Values of estimated Vickers hardness, transverse speed of sound and formation energy for 6 crystals that contain silicon are given below. They were calculated with UPET at the PET-OMat-S level.

```json
[
  {"crystal": "Si2Ge3Sn3", "structure": "Fmm2", "estimated Vickers hardness (GPa)": 5.13, "transverse speed of sound (km/s)": 2.665, "formation energy (eV/atom)": 0.0870},
  {"crystal": "SiGeSn3", "structure": "Pm", "estimated Vickers hardness (GPa)": 4.08, "transverse speed of sound (km/s)": 2.330, "formation energy (eV/atom)": 0.0887},
  {"crystal": "Si5Ge4Sn3", "structure": "P31m", "estimated Vickers hardness (GPa)": 5.83, "transverse speed of sound (km/s)": 2.993, "formation energy (eV/atom)": 0.1163},
  {"crystal": "Si3Ge5Sn2", "structure": "Cm", "estimated Vickers hardness (GPa)": 5.87, "transverse speed of sound (km/s)": 2.914, "formation energy (eV/atom)": 0.0619},
  {"crystal": "Si7Ge3", "structure": "I-4m2", "estimated Vickers hardness (GPa)": 8.40, "transverse speed of sound (km/s)": 4.152, "formation energy (eV/atom)": 0.0129},
  {"crystal": "Si5Sn", "structure": "Imm2", "estimated Vickers hardness (GPa)": 7.36, "transverse speed of sound (km/s)": 3.916, "formation energy (eV/atom)": 0.0742}
]
```

For Si5Ge4Sn3 the formation energy is 0.1163 eV/atom, the highest value here. For Si7Ge3 it is 0.0129 eV/atom, the lowest value. Crystals with a higher formation energy mostly have a lower estimated Vickers hardness. Compare Si5Ge4Sn3 with Si2Ge3Sn3. The formation energy is 0.1163 eV/atom for Si5Ge4Sn3 and 0.0870 eV/atom for Si2Ge3Sn3. The estimated Vickers hardness is 5.83 GPa for Si5Ge4Sn3 and 5.13 GPa for Si2Ge3Sn3, so Si5Ge4Sn3 has the higher estimated Vickers hardness despite its higher formation energy.